Values of gap between filled and empty levels, maximum atomic spin moment and distance to the site's neighbours for a set of point defects in crystals that contain sulfur

Here we have 6 point defects in crystals that contain sulfur. For each one the table gives the gap between filled and empty levels, maximum atomic spin moment and distance to the site's neighbours. These are calculated values, from PBE runs in GPAW 26.7.0.

| crystal | crystal structure | defect | gap between filled and empty levels (eV) | max. spin moment of an atom (μB) | mean distance to neighbours (Å) |
|---|---|---|---|---|---|
| InS | – | 5.56% Sb, sheet | 0.157 | 0.2 | 2.77 |
| MoSeS | – | 12.5% P, sheet | 0.072 | 0.1 | 2.40 |
| MnGa2S4 | I-4 | 25% Zn | 0.000 | 3.9 | 2.35 |
| GaInS3 | Cm | 25% Ti | 0.000 | 0.6 | 2.34 |
| ZnS | wurtzite | 25% Fe | 0.000 | 3.2 | 2.34 |
| GeSnS2 | – | 25% Al, sheet | 0.295 | 0.2 | 2.34 |

Now compare gap between filled and empty levels and maximum atomic spin moment. Crystals with a larger gap between filled and empty levels mostly have a smaller maximum atomic spin moment. This is a tendency, not a strict rule. Not every pair follows the trend. For GeSnS2 with 25% Al the gap between filled and empty levels is 0.295 eV and the maximum atomic spin moment is 0.2 μB. For MoSeS with 12.5% P they are 0.072 eV and 0.1 μB. So GeSnS2 with 25% Al has the larger gap between filled and empty levels, but its maximum atomic spin moment is larger.